Point defects in crystals that contain molybdenum: outward shift of the neighbours, defect formation energy and maximum shift of a host atom

This table holds 12 point defects in crystals that contain molybdenum. Each row gives the outward shift of the neighbours, defect formation energy and maximum shift of a host atom, calculated with PET-OMat-S+D3(BJ) in UPET 0.3.1.

| crystal | crystal structure | defect | mean outward shift of neighbours (Å) | defect formation energy (eV) | max. shift of a host atom (Å) |
|---|---|---|---|---|---|
| WMoSeS3 | P3m1 | Mo vacancy, cell of 23 atoms | 0.0 | 5.53 | 0.140 |
| WMoSe2S2 | P3m1 | S vacancy (site 2 of 4), cell of 35 atoms | 0.0 | 3.46 | 0.137 |
| Mo2TeS3 | P3m1 | S-on-Mo antisite (next to 3 S and 3 Te), cell of 24 atoms | 0.1 | 3.80 | 0.111 |
| WMoSe3S | P3m1 | S-on-Mo antisite, cell of 24 atoms | 0.1 | 5.29 | 0.098 |
| WMo3Se8 | P-6m2 | Se vacancy (site 1 of 4), cell of 35 atoms | -0.1 | 3.43 | 0.068 |
| WMo3Se6S2 | Cm | Se vacancy (site 5 of 6), cell of 23 atoms | 0.0 | 3.23 | 0.062 |
| WMo3Se2S6 | P3m1 | S vacancy (site 3 of 6), cell of 35 atoms | 0.0 | 3.66 | 0.049 |
| Mo2SeS3 | P-3m1 | Se-on-S antisite (site 2 of 3), cell of 36 atoms | 0.0 | 0.47 | 0.042 |
| W2Mo2SeS7 | Pm | Se-on-S antisite (site 6 of 7), cell of 24 atoms | 0.0 | 0.55 | 0.028 |
| Mo2Te2SeS | P3m1 | Se-on-Te antisite (site 1 of 2), cell of 24 atoms | 0.0 | -0.71 | 0.027 |
| W2Mo2Se3S5 | P3m1 | W-on-Mo antisite (site 1 of 2), cell of 36 atoms | 0.0 | 0.19 | 0.005 |
| W3MoS8 | P-6m2 | Mo-on-W antisite (site 1 of 2), cell of 48 atoms | 0.0 | -0.18 | 0.005 |

Crystals with a larger maximum shift of a host atom mostly have a higher defect formation energy as well. An exception is the S vacancy in WMoSe2S2 against the S-on-Mo antisite in WMoSe3S. Its maximum shift of a host atom is larger (0.137 Å against 0.098 Å), yet its defect formation energy is lower (3.46 eV against 5.29 eV). The defect formation energy of the Mo vacancy in WMoSeS3 is 5.53 eV. This is the highest value here. The lowest value belongs to the Se-on-Te antisite in Mo2Te2SeS, at -0.71 eV.